Here are the effective hole mass, volume per atom and minimum direct gap of 14 crystals that contain zinc, as obtained from PBE calculations with VASP.

```
crystal            hole mass (mₑ)  volume per atom (Å³)  minimum direct gap (eV)
ZnCdC2O6 (R-3)               1.81                 10.88                      3.9
Mg3ZnTe4 (P-43m)             0.35                 33.21                      1.8
ZnIn2S4 (I-4)                0.46                 24.97                      1.6
Zn3CdS4 (R3m)                0.45                 21.61                      1.5
MgZn5Se6 (Cm)                0.31                 24.20                      1.3
MgZn4GeO6 (P3m1)             3.08                 13.01                      1.0
MgZn4O5 (R3m)                0.55                 12.35                      0.9
ZnCdSn2O4 (Pm)               1.73                 16.86                      0.9
MgZnCdO3 (Cm)                0.56                 13.71                      0.8
Zn5HgSe3S3 (P3m1)            0.30                 22.95                      0.7
Zn2CdTeS2 (Imm2)             0.53                 24.95                      0.6
Zn7Te5Se2 (R3m)              0.21                 27.82                      0.5
ZnCd2Te2Se (Imm2)            0.13                 31.79                      0.5
Zn4TeSe2S (P3m1)             0.24                 24.17                      0.4
```

There is a tendency for the volume per atom to be smaller where the effective hole mass is larger. ZnIn2S4 has a larger effective hole mass than Zn5HgSe3S3 (0.46 mₑ vs. 0.30 mₑ), yet the volume per atom of ZnIn2S4 is larger: 24.97 Å³ vs. 22.95 Å³. A further exception is Mg3ZnTe4 compared with Zn4TeSe2S. Its effective hole mass is larger (0.35 mₑ vs. 0.24 mₑ), while its volume per atom is larger (33.21 Å³ vs. 24.17 Å³).